### Minimum direct gap and layer spacing of sheets that contain iodine

Calculations with PBE+D3(BJ) in Quantum ESPRESSO give the minimum direct gap and layer spacing shown here. The set holds 12 sheets that contain iodine.

```
crystal                     form  minimum direct gap (eV)  layer spacing (Å)
BiIO                    3 layers                      1.9              9.136
CuI           parallel, I over I                      1.8              7.729
Zn2PI      turned 180°, I over P                      0.7              7.566
PbI2                    3 layers                      2.3              7.031
LaI3                    2 layers                      3.1              6.952
BiTeI                   3 layers                      1.0              6.863
MgI2                    3 layers                      3.9              6.838
Be2PI                   2 layers                      1.6              6.591
MgIBr                   3 layers                      3.3              6.545
AgI                     3 layers                      1.5              6.364
HgI2                    3 layers                      1.3              6.206
Ag4I2BrCl               2 layers                      1.4              5.818
```

The largest minimum direct gap belongs to MgI2 (3.9 eV). The smallest minimum direct gap belongs to Zn2PI (0.7 eV). Knowing the layer spacing of a crystal here does not help predict its minimum direct gap. Be2PI and MgIBr have nearly the same layer spacing, 6.591 Å and 6.545 Å. Their minimum direct gap differs clearly: 1.6 eV against 3.3 eV.